## Computed density and volume per atom for crystals of space group R-3m that contain phosphorus

The table below collects the density and volume per atom for 9 crystals of space group R-3m that contain phosphorus, computed with PBE in VASP. The mean atomic mass column isn't a calculated result, since it simply follows from the formula.

| crystal | density (g/cm³) | volume per atom (Å³) | mean atomic mass (u) |
|---|---|---|---|
| ZnPtP2Te3 | 6.74 | 24.81 | 101 |
| BiP2 | 5.46 | 27.48 | 90 |
| Sn3P2 | 5.67 | 24.47 | 84 |
| Ge4P | 4.77 | 22.39 | 64 |
| InP2 | 4.17 | 23.46 | 59 |
| Ge2P | 5.11 | 19.09 | 59 |
| Al2P3 | 2.96 | 16.45 | 29 |
| AlB2P3 | 2.69 | 14.58 | 24 |
| Li3SiP2 | 1.31 | 23.44 | 18 |

Nothing in the table has a volume per atom above that of BiP2, 27.48 Å³, or below that of AlB2P3, 14.58 Å³. On the whole, volume per atom and mean atomic mass go up together, in the sense that crystals whose volume per atom is larger mostly have a higher mean atomic mass. Not every pair fits. With 23.44 Å³, Li3SiP2 has a larger volume per atom than Ge2P (19.09 Å³), and still its mean atomic mass of 18 u is lower than that of Ge2P, 59 u. A pair worth pointing out is InP2 and Li3SiP2, whose volume per atom is nearly equal at 23.46 Å³ and 23.44 Å³ while their mean atomic mass clearly isn't, at 59 u and 18 u. Keep in mind that volumes from PBE are usually a bit larger than measured ones, which makes the densities slightly too low.